Effective electron mass and formation energy across a set of crystals that contain arsenic

The table below lists the effective electron mass and formation energy of 8 crystals that contain arsenic, which I calculated with AM05 in VASP.

| crystal | structure | electron mass (mₑ) | formation energy (eV/atom) |
|---|---|---|---|
| Li18SbAs5 | P-62m | 0.281 | -0.65 |
| Li6SbAs | Amm2 | 0.277 | -0.63 |
| Li9Sb2As | Cmcm | 0.278 | -0.62 |
| CaSiAs2 | I-42d | 0.455 | -0.55 |
| Al4CdAs4S | R3m | 0.125 | -0.45 |
| GaAlAs2 | P-4m2 | 0.073 | -0.36 |
| AlGaInAs3 | C222_1 | 0.041 | -0.30 |
| Al2GaSb2As | P3m1 | 0.104 | -0.16 |

There was a general tendency for a larger effective electron mass to go with a lower formation energy. CaSiAs2 and Li6SbAs did not fit this. The effective electron mass of CaSiAs2 was larger (0.455 mₑ against 0.277 mₑ), but its formation energy was higher, -0.55 eV/atom against -0.63 eV/atom. Averaged over the 4 crystals that contain aluminium, the effective electron mass was 0.086 mₑ. For the others the mean was 0.323 mₑ.